Calculated distance to the site's neighbours and gap between filled and empty levels, point defects in crystals that contain oxygen

Calculated values of distance to the site's neighbours and gap between filled and empty levels for 13 point defects in crystals that contain oxygen are given below. All runs used PBE0 in the unnamed code.

\begin{tabular}{lrrrr}
\hline
crystal & crystal structure & defect & mean distance to neighbours (Å) & gap between filled and empty levels (eV) \\
\hline
GdTaO4 & C2/c & P-doped, cell of 24 atoms & 2.44 & 2.2 \\
CaGe2O5 & Pbam & Ga-doped, cell of 32 atoms & 1.91 & 2.8 \\
CaTa4O11 & P6\_322 & Zr-doped, cell of 32 atoms & 2.08 & 2.8 \\
Ca2SiO4 & I4/mmm & S-doped, cell of 35 atoms & 2.17 & 6.1 \\
Bi2SeO2 & I4/mmm & Ta-doped, cell of 25 atoms & 1.93 & 2.2 \\
Cu2GeO4 & I4\_1/amd & Si-doped, cell of 28 atoms & 1.65 & 4.0 \\
SrTiO3 & I4/mcm & Li-doped, cell of 40 atoms & 2.03 & 0.0 \\
CaTiGeO5 & C2/c & Pb-doped, cell of 32 atoms & 2.01 & 4.4 \\
ZrO2 & P4\_2/nmc & Ba-doped, cell of 48 atoms & 2.57 & 6.2 \\
In2O3 & R-3c & 3.57\% Au & 2.21 & 2.4 \\
SrRuTeO6 & P312 & F-doped, cell of 27 atoms & 2.20 & 2.2 \\
LiC2O2 & C2/m & Si-doped, cell of 50 atoms & 1.55 & 3.8 \\
Y2CN2O2 & P6\_3/mmc & Si-doped, cell of 42 atoms & 1.57 & 4.0 \\
\hline
\end{tabular}

The largest distance to the site's neighbours in the table was found for Ba-doped ZrO2, at 2.57 Å. The smallest distance to the site's neighbours was that of Si-doped LiC2O2, at 1.55 Å. No clear tendency linked the gap between filled and empty levels to the distance to the site's neighbours among these crystals. Similar distance to the site's neighbours did not mean similar gap between filled and empty levels here. For S-doped Ca2SiO4 and F-doped SrRuTeO6 the distance to the site's neighbours was 2.17 Å and 2.20 Å, while the gap between filled and empty levels was 6.1 eV and 2.2 eV.